Results for films that contain copper: work function and density of states near the Fermi level

Below you find the work function and density of states near the Fermi level for 17 films that contain copper. The numbers are calculated values. We used r2SCAN+rVV10 in VASP 6.6.1. We did not relax the structures with the same method. That step was done with PBEsol.

```
crystal             crystal structure                    film  work function (eV)  DOS within 0.2 eV of the Fermi level (states/eV per atom)
Ni6Cu2AuSn3(10-10)              P-3m1                  10.9 Å               4.678                                                        0.6
TiAlCoCu(110)                    P4mm                   5.9 Å               4.376                                                        0.6
Ti4CuAg(110)                   P4/mmm                   8.2 Å               4.096                                                        1.3
Al4CuPt(110)                     Cmme                   6.6 Å               4.576                                                        0.4
La2Al6NiCu(100)                     –  8 Å, Ni at the surface               3.963                                                        0.6
CuS2(001)                        Pa-3                   8.6 Å               5.321                                                        0.6
LaCu2Si2(100)                  I4/mmm                   6.2 Å               4.023                                                        0.5
Cu3Pt(010)                       C2/m                   4.1 Å               4.736                                                        0.4
LaCuSb2(100)                   P4/nmm                   8.7 Å               3.795                                                        0.3
Al6Ni5Cu(010)                    Cmmm                  12.2 Å               4.842                                                        0.4
In4Cu(110)                       Ccce                  11.0 Å               4.219                                                        0.4
Ni2Cu3(100)                      C2/m                  10.8 Å               4.886                                                        1.0
Al2Cu(001)                       P2/m                  19.6 Å               4.374                                                        0.3
Cu2As(100)                     P4/nmm                   7.5 Å               5.005                                                        0.5
LaAl3Cu(100)                        –  8 Å, Cu at the surface               4.030                                                        0.6
Ni2CuSn(010)                     Ama2                   9.2 Å               4.664                                                        0.7
CuSe2(100)                       Pnnm                  15.0 Å               5.217                                                        0.4
```

Of all crystals here, CuS2(001) has the largest work function: 5.321 eV. LaCuSb2(100) has the smallest work function: 3.795 eV. In this table, the work function and the density of states near the Fermi level show no clear relation. The 4 crystals that contain lanthanum have a mean work function of 3.953 eV. For the others the mean is 4.692 eV.